The table below lists the Debye temperature, formation energy, elastic constant C33 and elastic constant C44 of 13 crystals of four elements, all calculated with SevenNet-0 in SevenNet.

\begin{tabular}{lrrrr}
\hline
crystal & elastic Debye temperature (K) & formation energy (eV/atom) & C33 (GPa) & C44 (GPa) \\
\hline
Mg2HfSnO6 (R3) & 519 & -2.66 & 239.7 & 83 \\
Ca2NbSnO6 (P4/mmm) & 492 & -2.39 & 297.1 & 38 \\
YZnGaO4 (R3m) & 443 & -2.37 & 201.2 & 61 \\
NbSi2BiO8 (I-4m2) & 453 & -2.29 & 370.6 & 36 \\
ScGaAu2O4 (P-3m1) & 289 & -1.71 & 371.3 & 18 \\
K2ZnS2O6 (R-3m) & 368 & -1.59 & 60.9 & 15 \\
GaHgSn2O6 (R3) & 330 & -1.32 & 130.0 & 32 \\
Mg4TeSeS2 (R3m) & 275 & -1.21 & 82.0 & 14 \\
ZrHf3Mo2N6 (R3) & 437 & -1.10 & 592.1 & 73 \\
Zn3CdSeS3 (R3m) & 270 & -0.73 & 103.5 & 21 \\
AlGa2InS6 (R3) & 269 & -0.60 & 112.3 & 15 \\
Zn2HgTe2Se (P3m1) & 157 & -0.40 & 73.6 & 12 \\
BaAuSi2Ge (I4mm) & 163 & -0.39 & 60.8 & 15 \\
\hline
\end{tabular}

On the whole, the elastic constant C33 is higher in crystals whose elastic constant C44 is higher, although not in every case. One exception is YZnGaO4: its elastic constant C44 of 61 GPa is higher than that of ScGaAu2O4 (18 GPa), but its elastic constant C33, 201.2 GPa, is lower than the 371.3 GPa of ScGaAu2O4. If we separate out the 4 crystals that contain sulfur, their mean elastic constant C33 comes to 89.7 GPa, while the rest average 259.6 GPa. In this set, no crystal exceeds ZrHf3Mo2N6 in elastic constant C33 (592.1 GPa), and none falls below BaAuSi2Ge (60.8 GPa).